### Crystals that contain nitrogen: Fermi velocity and density of states near the Fermi level

This log entry collects the Fermi velocity and density of states near the Fermi level of 11 crystals that contain nitrogen, calculated at the PBEsol level in Elk. No relaxation was part of these runs. The structures had already been relaxed with PBE. The mean atomic mass follows from the formula alone and is not an output of the runs.

| crystal | structure | mean Fermi velocity (×10⁵ m/s) | mean atomic mass (u) | DOS within 0.2 eV of the Fermi level (states/eV per atom) |
|---|---|---|---|---|
| CrN | WC type | 3.342 | 33 | 0.70 |
| ZrN | rock salt | 10.093 | 53 | 0.34 |
| NbN | NiAs type | 4.546 | 53 | 0.21 |
| MoN | NiAs type | 3.613 | 55 | 0.83 |
| TcN | zinc blende | 2.476 | 56 | 0.63 |
| TcN | rock salt | 4.131 | 56 | 1.04 |
| TcN | NiAs type | 5.487 | 56 | 0.65 |
| TaNbCN | P3m1 | 4.562 | 75 | 0.41 |
| TaMoN2 | P-3m1 | 6.090 | 76 | 0.40 |
| TmN | rock salt | 0.662 | 91 | 4.07 |
| WN | WC type | 7.012 | 99 | 0.52 |

There is a general tendency for a higher Fermi velocity to come with a lower density of states near the Fermi level. Compared with NbN, WN has a higher Fermi velocity, 7.012 ×10⁵ m/s against 4.546 ×10⁵ m/s, and nevertheless a higher density of states near the Fermi level, 0.52 states/eV per atom against 0.21 states/eV per atom. Of all entries, TmN comes out with the highest density of states near the Fermi level (4.07 states/eV per atom) and NbN with the lowest density of states near the Fermi level (0.21 states/eV per atom).